# Results for crystals of space group F-43m, Young's modulus, Debye temperature and elastic constant C11

For 20 crystals of space group F-43m I computed the Young's modulus, Debye temperature and elastic constant C11 with PET-OMat-S in UPET, and the results are collected in the table below.

```json
[
  {"crystal": "LiScCo4Se8", "Young's modulus (GPa)": 18.50, "elastic Debye temperature (K)": 135, "C11 (GPa)": 73.94},
  {"crystal": "LiInPtPb", "Young's modulus (GPa)": 29.86, "elastic Debye temperature (K)": 122, "C11 (GPa)": 70.81},
  {"crystal": "Ni4GeS8", "Young's modulus (GPa)": 50.58, "elastic Debye temperature (K)": 275, "C11 (GPa)": 90.84},
  {"crystal": "Li2CuSb", "Young's modulus (GPa)": 72.53, "elastic Debye temperature (K)": 308, "C11 (GPa)": 68.30},
  {"crystal": "InMo4Se8", "Young's modulus (GPa)": 84.00, "elastic Debye temperature (K)": 263, "C11 (GPa)": 106.31},
  {"crystal": "GaFe4S8", "Young's modulus (GPa)": 87.24, "elastic Debye temperature (K)": 372, "C11 (GPa)": 92.55},
  {"crystal": "TiNbAlMo", "Young's modulus (GPa)": 108.69, "elastic Debye temperature (K)": 321, "C11 (GPa)": 189.89},
  {"crystal": "AlAgPtRu", "Young's modulus (GPa)": 123.10, "elastic Debye temperature (K)": 264, "C11 (GPa)": 203.26},
  {"crystal": "Ti2CoSi", "Young's modulus (GPa)": 124.00, "elastic Debye temperature (K)": 401, "C11 (GPa)": 203.72},
  {"crystal": "YNbFe4", "Young's modulus (GPa)": 128.92, "elastic Debye temperature (K)": 344, "C11 (GPa)": 173.61},
  {"crystal": "CoW2Si", "Young's modulus (GPa)": 155.10, "elastic Debye temperature (K)": 284, "C11 (GPa)": 289.63},
  {"crystal": "MgTi4CoO8", "Young's modulus (GPa)": 158.52, "elastic Debye temperature (K)": 559, "C11 (GPa)": 211.32},
  {"crystal": "MgCo4NiO8", "Young's modulus (GPa)": 159.25, "elastic Debye temperature (K)": 514, "C11 (GPa)": 241.95},
  {"crystal": "TiCu4W", "Young's modulus (GPa)": 164.64, "elastic Debye temperature (K)": 349, "C11 (GPa)": 249.15},
  {"crystal": "ZnCr4CoO8", "Young's modulus (GPa)": 210.14, "elastic Debye temperature (K)": 603, "C11 (GPa)": 253.13},
  {"crystal": "Zr5SnN8", "Young's modulus (GPa)": 211.84, "elastic Debye temperature (K)": 513, "C11 (GPa)": 264.88},
  {"crystal": "TiMnRhGe", "Young's modulus (GPa)": 262.14, "elastic Debye temperature (K)": 482, "C11 (GPa)": 339.12},
  {"crystal": "TiIrWMo", "Young's modulus (GPa)": 264.64, "elastic Debye temperature (K)": 359, "C11 (GPa)": 379.68},
  {"crystal": "NbCo4W", "Young's modulus (GPa)": 298.47, "elastic Debye temperature (K)": 457, "C11 (GPa)": 362.03},
  {"crystal": "TaMnAlCo", "Young's modulus (GPa)": 313.26, "elastic Debye temperature (K)": 492, "C11 (GPa)": 379.61}
]
```

Crystals with a higher Young's modulus tend to have a higher elastic constant C11 as well, though the trend is not strict. This does not hold for TiCu4W and CoW2Si: the Young's modulus of TiCu4W is higher (164.64 GPa compared with 155.10 GPa), but its elastic constant C11 is lower, 249.15 GPa against 289.63 GPa. A further case that does not fit is Li2CuSb compared with LiScCo4Se8: even with the higher Young's modulus of the two, 72.53 GPa against 18.50 GPa, Li2CuSb shows a lower elastic constant C11 of 68.30 GPa, while LiScCo4Se8 sits at 73.94 GPa. For the 3 crystals that contain lithium, the mean Young's modulus is 40.30 GPa. The rest of the table averages 170.85 GPa.